**Results on density, lattice parameter c and lattice parameter b for crystals of space group C222 that contain gold**

Calculations with PBE in GPAW have now been completed for 8 crystals of space group C222 that contain gold, and the table presents the resulting density, lattice parameter c and lattice parameter b.

\begin{tabular}{lrrr}
\hline
crystal & density (g/cm³) & c (Å) & b (Å) \\
\hline
AuHgGe8 & 7.937 & 6.037 & 11.16 \\
In8NiAu & 8.002 & 6.421 & 11.83 \\
In8AuPd & 8.080 & 6.493 & 11.95 \\
In8AgAu & 7.843 & 6.537 & 12.05 \\
NiAuSn8 & 8.080 & 6.547 & 11.62 \\
AuHgSn8 & 8.242 & 6.708 & 12.01 \\
AuBi8Sb & 10.232 & 7.029 & 13.39 \\
AuHgPb8 & 11.030 & 7.130 & 12.18 \\
\hline
\end{tabular}

The lattice parameter c ranges from 6.037 Å for AuHgGe8 to 7.130 Å for AuHgPb8. On the whole, lattice parameter c and density move in the same direction across the table, although individual crystals depart from this.

The comparison of In8AgAu with In8NiAu runs against this tendency. Although the lattice parameter c of In8AgAu is larger, at 6.537 Å compared with 6.421 Å, its density of 7.843 g/cm³ is lower than the 8.002 g/cm³ of In8NiAu. The series AuHgGe8 6.037 Å, AuHgSn8 6.708 Å, AuHgPb8 7.130 Å differs only in one element, taken from successive rows of the same group. Its lattice parameter c rises throughout.